### Computed density, Debye temperature and Poisson's ratio of crystals that contain tin

The table below lists the density, Debye temperature and Poisson's ratio of 12 crystals that contain tin. I calculated all values with r2SCAN in VASP.

```
crystal     structure  density (g/cm³)  elastic Debye temperature (K)  Poisson's ratio
Ti3SnC          Pm-3m             6.00                         252.33            0.438
Si2GeSn          Fmm2             4.05                         349.16            0.259
SiGeSn2O8        Pmmm             6.18                         663.10            0.289
CdSnAs2         P-4m2             5.58                         229.62            0.307
Cd2SnO4          Pbam             7.57                         380.53            0.348
SnS         rock salt             5.12                         291.52            0.263
Si7Sn           P-43m             3.02                         527.44            0.219
CeSn3      Cu3Au type             7.97                         233.26            0.283
Sn2SeS3          R-3m             4.65                         279.05            0.233
YSn3       Cu3Au type             7.14                         187.11            0.362
Ca6SnPbO2       Fm-3m             4.38                         392.95            0.169
SnTe        CsCl type             6.96                         125.98            0.397
```

The Poisson's ratio ranges from 0.169 for Ca6SnPbO2 to 0.438 for Ti3SnC. Crystals with a higher density mostly have a higher Poisson's ratio as well. The tendency does not hold for CeSn3 and Ti3SnC. The density of CeSn3 is 7.97 g/cm³ and that of Ti3SnC is 6.00 g/cm³, but the Poisson's ratio of CeSn3, 0.283, is lower than the 0.438 of Ti3SnC.